# Calculated outward shift of the neighbours and maximum shift of a host atom for aluminium vacancies

Using the unnamed code with r2SCAN, the outward shift of the neighbours and maximum shift of a host atom were calculated for 10 aluminium vacancies. The table shows the results.

| crystal | crystal structure | defect | mean outward shift of neighbours (Å) | max. shift of a host atom (Å) |
|---|---|---|---|---|
| TaAlO4 | Pbcn | Al vacancy, cell of 47 atoms | 0.2 | 0.219 |
| LiAlO2 | P4_12_12 | Al vacancy, cell of 31 atoms | 0.2 | 0.283 |
| Al3GaO6 | R3 | Al vacancy (site 3 of 3), cell of 69 atoms | 0.2 | 0.197 |
| Al4Ga3AsP6 | R3m | Al vacancy (site 4 of 4), cell of 41 atoms | 0.0 | 0.044 |
| Ti3Ta3Al2C4 | P3m1 | Al vacancy (next to 6 Al and 6 Ti), cell of 47 atoms | 0.0 | 0.077 |
| Al3SbAs2 | I-4m2 | Al vacancy (next to 4 As), cell of 53 atoms | 0.0 | 0.064 |
| V2AlC | P6_3/mmc | Al vacancy, cell of 31 atoms | 0.0 | 0.069 |
| Al3Rh2Ru | P4/mmm | Al vacancy (14-fold site), cell of 23 atoms | 0.0 | 0.058 |
| ZnAl2Se4 | I-4 | Al vacancy (site 1 of 2), cell of 34 atoms | -0.4 | 0.833 |
| Al3In3Sb2AsP3 | Pmm2 | Al vacancy (next to 3 P and 1 Sb), cell of 47 atoms | -0.5 | 2.195 |

Comparing the outward shift of the neighbours with the maximum shift of a host atom does not reveal any clear pattern here. Looking at the maximum shift of a host atom column, the largest value belongs to the Al vacancy in Al3In3Sb2AsP3 (2.195 Å) and the smallest to the Al vacancy in Al4Ga3AsP6 (0.044 Å).